Below you find the ionisation energy and band gap for 7 films that contain bismuth. The numbers are calculated values. We used r2SCAN in VASP.

```
crystal	crystal structure	film	ionisation energy (eV)	band gap (eV)
La2BiN(100)	P4/nmm	9.5 Å	3.045	0.7
Sr2Ca2BiSbO(100)	I4mm	4.8 Å	3.091	0.8
TiCoBi(110)	half-Heusler	8.4 Å	4.297	0.4
KBiS2(11-20)	R-3m	8.3 Å	4.552	2.4
SrBiIO2(100)	Cmcm	5.9 Å	6.564	3.1
NbBiO4(110)	Cmc2_1	11.3 Å	6.715	3.0
BiPO4(001)	Cmcm	10.8 Å	7.531	4.4
```

Compare the band gap with the ionisation energy. On the whole, a larger band gap comes with a higher ionisation energy. La2BiN(100) and TiCoBi(110) break the pattern. La2BiN(100) has the larger band gap, at 0.7 eV against 0.4 eV. Its ionisation energy, 3.045 eV, is lower than the 4.297 eV of TiCoBi(110). Among the crystals that contain oxygen, 4 in all, the mean band gap is 2.8 eV. Among the others it is 1.2 eV. Of all crystals here, BiPO4(001) has the largest band gap: 4.4 eV. TiCoBi(110) has the smallest band gap: 0.4 eV.